We calculated the layer spacing, mean nearest-neighbour distance and band gap of 10 sheets that contain selenium. The method was r2SCAN+D3(BJ), and the program was VASP.

```json
[
  {"crystal": "HgSnSe2", "form": "2 layers", "layer spacing (Å)": 7.961, "mean nearest-neighbour distance (Å)": 2.677, "band gap (eV)": 0.00},
  {"crystal": "Zr2TiSe6", "form": "2 layers", "layer spacing (Å)": 6.144, "mean nearest-neighbour distance (Å)": 2.617, "band gap (eV)": 0.33},
  {"crystal": "Hf4TiSe10", "form": "2 layers", "layer spacing (Å)": 6.191, "mean nearest-neighbour distance (Å)": 2.628, "band gap (eV)": 0.39},
  {"crystal": "BiSbSe3", "form": "3 layers", "layer spacing (Å)": 9.738, "mean nearest-neighbour distance (Å)": 2.856, "band gap (eV)": 0.54},
  {"crystal": "ZrSn2Se3S3", "form": "2 layers", "layer spacing (Å)": 6.142, "mean nearest-neighbour distance (Å)": 2.601, "band gap (eV)": 0.62},
  {"crystal": "Zr2Se3S", "form": "2 layers", "layer spacing (Å)": 6.133, "mean nearest-neighbour distance (Å)": 2.625, "band gap (eV)": 0.82},
  {"crystal": "HfSe2", "form": "4 layers", "layer spacing (Å)": 6.210, "mean nearest-neighbour distance (Å)": 2.663, "band gap (eV)": 0.86},
  {"crystal": "W2Se3S", "form": "3 layers", "layer spacing (Å)": 6.490, "mean nearest-neighbour distance (Å)": 2.468, "band gap (eV)": 1.04},
  {"crystal": "Ga2TeSe", "form": "turned 180°, Se over Ga", "layer spacing (Å)": 8.278, "mean nearest-neighbour distance (Å)": 2.496, "band gap (eV)": 1.37},
  {"crystal": "Ga4SeS3", "form": "3 layers", "layer spacing (Å)": 7.817, "mean nearest-neighbour distance (Å)": 2.347, "band gap (eV)": 2.12}
]
```

As a rule, the mean nearest-neighbour distance is smaller where the band gap is larger. The rule does not always hold. Among the departures from this tendency is HfSe2. Its band gap of 0.86 eV exceeds the 0.33 eV of Zr2TiSe6, whereas its mean nearest-neighbour distance (2.663 Å) is larger than the 2.617 Å found for Zr2TiSe6. Of the crystals here, 4 contain sulfur. For them the mean band gap is 1.15 eV, against 0.58 eV for the others.